For 11 crystals that contain tellurium I calculated the elastic constant C12 and shear modulus with PET-OMat-S, using UPET 0.3.1, and collected the results below.

```
crystal      structure  C12 (GPa)  shear modulus (GPa)
ZrHfAlAsTe2      P-4m2      67.62                   53
Y2Pd2SiTe          R3m      61.15                   35
MoTe2             Pa-3      45.72                   27
Zn3TeS2          I-4m2      22.31                   27
PtGeTeS            R3m      56.55                   25
CoCu2SiTe4       I-42m      42.32                   18
Cd6TeSeS4         P3m1      38.40                   16
TlSbTe2           R-3m      15.22                   13
Mn3ZnTe4         P-3m1      32.12                   12
MnHgTe2          P-4m2      20.54                   12
CrCdTeSe           R3m      36.97                    9
```

There is a rough trend. A higher shear modulus usually comes with a higher elastic constant C12. Compare Zn3TeS2 and Cd6TeSeS4: Zn3TeS2 has a shear modulus of 27 GPa and Cd6TeSeS4 one of 16 GPa, so Zn3TeS2 has the higher shear modulus. Its elastic constant C12 is lower, though: 22.31 GPa for Zn3TeS2, 38.40 GPa for Cd6TeSeS4. The highest elastic constant C12 belongs to ZrHfAlAsTe2 (67.62 GPa), the lowest to TlSbTe2 (15.22 GPa).